For 9 crystals of two elements, the band gaps were calculated with HSE03, using VASP 6.6.1. The results are gathered in the table below. Before these calculations, the structures had been relaxed with another method, PBE. The mean atomic mass in the table is not a result of the calculations. It follows directly from the formula.

```
crystal  structure  mean atomic mass (u)  band gap (eV)
AlSb          Cmcm                 74.37          0.000
AlSb     rock salt                 74.37          0.000
PdAs2         Pa-3                 85.42          0.000
InAs          Pmmn                 94.87          0.000
GaSb      wurtzite                 95.74          0.326
SiGe         P-3m1                 50.36          0.866
TiS2        Pca2_1                 37.33          0.893
TiO2        P3_221                 26.62          4.659
HfO2      P4_2/nmc                 70.16          6.009
```

If we compare the mean atomic mass with the band gap, we see a general tendency for a higher mean atomic mass to come with a smaller band gap. We should not read too much into this tendency. For GaSb the mean atomic mass is 95.74 u and for AlSb (Cmcm) it is 74.37 u, so GaSb has the higher mean atomic mass. Its band gap, however, is larger, at 0.326 eV against 0.000 eV. On average, the band gap is 0.109 eV for the 3 crystals that contain antimony and 2.071 eV for the rest.